# Single layers that contain chlorine compared by ionisation energy and band gap

For 7 single layers that contain chlorine, we calculated ionisation energy and band gap with PBE0@PBE, using GPAW 26.7.0. The results are given in the following table. The geometries were taken from an earlier relaxation with PBE+D3(BJ).

| crystal | ionisation energy (eV) | band gap (eV) |
|---|---|---|
| CdCl2 | 9.3 | 6.03 |
| AlCl3 | 9.3 | 7.78 |
| ZnCdCl4 | 9.2 | 6.22 |
| LiBiCl4 | 8.5 | 4.57 |
| LiBiBr2Cl2 | 7.7 | 4.60 |
| HfNCl | 7.2 | 4.04 |
| NbS2Cl2 | 6.4 | 3.28 |

When the crystals are compared pairwise, the one with the larger band gap mostly has the higher ionisation energy too. Against this trend, ZnCdCl4 has a larger band gap than CdCl2 (6.22 eV versus 6.03 eV), and still the ionisation energy of ZnCdCl4 is lower: 9.2 eV against 9.3 eV.